The table below gives the distance to the site's neighbours, change in volume per atom and maximum gap near the Fermi level of 8 point defects in crystals that contain molybdenum, all calculated with r2SCAN+D3(BJ) in the unnamed code.

```
crystal    crystal structure                                          defect  mean distance to neighbours (Å)  change in volume (%)  max. gap near the Fermi level (eV)
SrMoO4                I4_1/a                       K-doped, cell of 48 atoms                            2.682                   0.9                                 4.1
Ba2ZnMoO6              Fm-3m                       N-doped, cell of 40 atoms                            1.916                   0.4                                 1.8
MoSeS                    R3m  25% Cl, −3% biaxial strain in the (0001) plane                            2.473                   0.6                                 1.1
WMoS4                     Cm                       P-doped, cell of 36 atoms                            2.424                  -0.9                                 0.8
WMoSe2S2                  Pm                                        12.5% Re                            2.441                  -0.3                                 0.8
WMo3Se3S5                 Pm                       V-doped, cell of 24 atoms                            2.379                  -1.0                                 0.7
MoSe2               P6_3/mmc                      Mg-doped, cell of 24 atoms                            2.600                   1.8                                 0.4
MoS2                P6_3/mmc                                        12.5% Hf                            2.476                   2.0                                 0.3
```

Broadly, the larger the change in volume per atom, the larger the distance to the site's neighbours, though the rule is not strict. There are exceptions, such as N-doped Ba2ZnMoO6 compared with P-doped WMoS4. The change in volume per atom is larger for N-doped Ba2ZnMoO6, at 0.4 % rather than -0.9 %, and yet the distance to the site's neighbours is smaller, at 1.916 Å rather than 2.424 Å. MoS2 with 12.5% Hf is another exception: its change in volume per atom is larger than that of K-doped SrMoO4 (2.0 % against 0.9 %), yet its distance to the site's neighbours is smaller (2.476 Å against 2.682 Å).